Calculated values of density, density of states near the Fermi level and volume per atom for 12 crystals of space group P4/mmm follow. Method: PBE. Program: VASP 6.6.1. The column of mean atomic mass comes from the chemical formula alone. PBE typically overestimates volumes a little. Densities are then slightly underestimated. These calculations do not show whether all of these crystals can be made. Some exist only on paper.

| crystal | density (g/cm³) | mean atomic mass (u) | DOS within 0.2 eV of the Fermi level (states/eV per atom) | volume per atom (Å³) |
|---|---|---|---|---|
| TiTa2VC4 | 10.049 | 63.6 | 0.413 | 10.508 |
| MnFeNi6 | 8.542 | 57.9 | 0.725 | 11.249 |
| FeCo2SnC | 8.848 | 60.9 | 0.705 | 11.427 |
| HfTiC2 | 9.060 | 62.6 | 0.146 | 11.472 |
| Zr2HfTiN4 | 8.403 | 58.1 | 0.396 | 11.482 |
| ZnSnO2 | 6.507 | 54.0 | 0.224 | 13.787 |
| CoMo3 | 9.799 | 86.7 | 1.133 | 14.692 |
| In2CoNi | 9.254 | 86.8 | 0.560 | 15.578 |
| Li3SeS2 | 2.849 | 27.3 | 0.311 | 15.922 |
| Al5Pt | 5.728 | 55.0 | 0.383 | 15.944 |
| CdPbO2 | 9.099 | 87.9 | 0.092 | 16.042 |
| BaGa4Cu3 | 6.501 | 75.9 | 0.450 | 19.376 |

Range of the density: from 2.849 g/cm³ for Li3SeS2 to 10.049 g/cm³ for TiTa2VC4. Where the mean atomic mass is higher, the density is usually higher too. CdPbO2 runs against this: its mean atomic mass is higher than that of TiTa2VC4 (87.9 u against 63.6 u), yet its density is lower (9.099 g/cm³ against 10.049 g/cm³). Why CdPbO2 is less dense than TiTa2VC4 despite heavier atoms: they take up more room (16.042 Å³ per atom against 10.508 Å³). Averaged over the 3 crystals that contain carbon, the density is 9.319 g/cm³. Averaged over the others, it is 7.409 g/cm³.